# Computed minimum direct gaps for a set of crystals that contain phosphorus

Using VASP, we computed the minimum direct gaps of 13 crystals that contain phosphorus at the G0W0@PBEsol level. The results are listed in the table. The structures entering the calculations were taken from an earlier relaxation with PBE. The mean atomic mass is determined by the composition and is therefore not an outcome of the calculations.

```
crystal,minimum direct gap (eV),mean atomic mass (u)
InP (wurtzite),0.92,72.9
Ga4As3P (Amm2),1.15,66.8
AlInAsP (Pmm2),1.48,61.9
GaInP2 (R3m),1.18,61.6
Ga2InP3 (Imm2),1.71,57.9
AlGaInP3 (P3m1),1.66,50.7
GaP (R-3m),1.73,50.3
AlGa3P4 (Pmm2),2.17,45.0
Al3As2P (I-4m2),2.46,43.6
GaAlP2 (P3m1),2.37,39.7
GaAlP2 (R3m),2.60,39.7
AlP (wurtzite),3.25,29.0
AlBP2 (P3m1),1.97,24.9
```

A larger minimum direct gap is, for most of the crystals, accompanied by a lower mean atomic mass. Comparing Al3As2P and AlBP2 shows a deviation from this behaviour, since Al3As2P combines a larger minimum direct gap (2.46 eV against 1.97 eV) with a mean atomic mass that is higher (43.6 u against 24.9 u).